Point defects in crystals that contain titanium: density of states near the Fermi level and change in volume per atom

This table gives calculated density of states near the Fermi level and change in volume per atom for 17 point defects in crystals that contain titanium. The calculations used PBE and were run in the unnamed plane-wave code.

| crystal | crystal structure | defect | DOS within 0.4 eV of the Fermi level (states/eV per atom) | change in volume (%) |
|---|---|---|---|---|
| HfTiSi4 | C2/m | 4.17% Al | 0.27 | 0.407 |
| Ti3CN2 | P-3m1 | 25% B | 0.35 | 2.991 |
| Ti3Ta3Si2C4 | P3m1 | V-doped, cell of 48 atoms | 0.37 | -0.758 |
| TiAl10Mo | R-3 | Sn-doped, cell of 48 atoms | 0.38 | 1.157 |
| TiV3O8 | P2/m | 6.25% P | 0.46 | 9.651 |
| TiSi | Pnma | 12.5% V | 0.47 | -1.504 |
| TiB | Pnma | C-doped, cell of 32 atoms | 0.52 | -0.931 |
| Ti8C5 | R-3m | B-doped, cell of 26 atoms | 0.55 | 1.276 |
| Ti3TaSi3Ge | Pmm2 | In-doped, cell of 32 atoms | 0.61 | 1.186 |
| Ti2FeCo | P4/mmm | 12.5% Mn | 0.67 | -0.246 |
| TiTaMo4 | Amm2 | Hf-doped, cell of 36 atoms | 0.71 | 0.791 |
| TiMoSi | Ima2 | Al-doped, cell of 24 atoms | 0.79 | 0.873 |
| Ti3Pd5 | P4/mmm | Au-doped, cell of 32 atoms | 0.79 | 0.507 |
| Ti2AlGa | Pmmm | Hg-doped, cell of 32 atoms | 0.82 | 0.911 |
| Ti9WGe6 | Amm2 | Sb-doped, cell of 32 atoms | 0.83 | 1.449 |
| TiNi | P2_1/m | 8.33% Ag, −1.5% biaxial strain in the (010) plane | 0.98 | 1.775 |
| Ti | Cmmm | 8.33% Hf, +3% biaxial strain in the (10-10) plane | 1.19 | 1.416 |

In this set, the change in volume per atom and the density of states near the Fermi level seem to vary independently of each other. Crystals that contain carbon (3 of them) average 0.42 states/eV per atom in density of states near the Fermi level, against 0.68 states/eV per atom for the remainder.